# Calculated outward shift of the neighbours and maximum shift of a host atom of point defects in crystals that contain fluorine

This table gives calculated values, not measured ones: the outward shift of the neighbours and maximum shift of a host atom of 7 point defects in crystals that contain fluorine, obtained with r2SCAN+rVV10 in the unnamed code.

| crystal | crystal structure | defect | mean outward shift of neighbours (Å) | max. shift of a host atom (Å) |
|---|---|---|---|---|
| PdF5 | C2/c | F vacancy (site 2 of 3), cell of 35 atoms | 0.064 | 0.22 |
| LaOF | R-3m | La vacancy, cell of 23 atoms | 0.134 | 0.21 |
| KNiF3 | cubic perovskite | Ni vacancy, cell of 39 atoms | 0.182 | 0.18 |
| CdPbPF | P4/nmm | Pb-on-P antisite, cell of 32 atoms | 0.047 | 0.13 |
| ZrVF6 | Fm-3m | Zr-on-V antisite, cell of 32 atoms | 0.024 | 0.07 |
| NbFeF6 | Fm-3m | Fe-on-Nb antisite, cell of 32 atoms | 0.042 | 0.05 |
| MnNiF6 | R-3 | Mn-on-Ni antisite, cell of 32 atoms | -0.003 | 0.03 |

Crystals with a larger outward shift of the neighbours mostly have a larger maximum shift of a host atom as well. Counter to this tendency, the maximum shift of a host atom of the Ni vacancy in KNiF3 (0.18 Å) is smaller than that of the F vacancy in PdF5 (0.22 Å), even though the outward shift of the neighbours of the Ni vacancy in KNiF3 is larger (0.182 Å vs 0.064 Å). The Mn-on-Ni antisite in MnNiF6 marks the lower end of the maximum shift of a host atom values with 0.03 Å, and the F vacancy in PdF5 the upper end with 0.22 Å.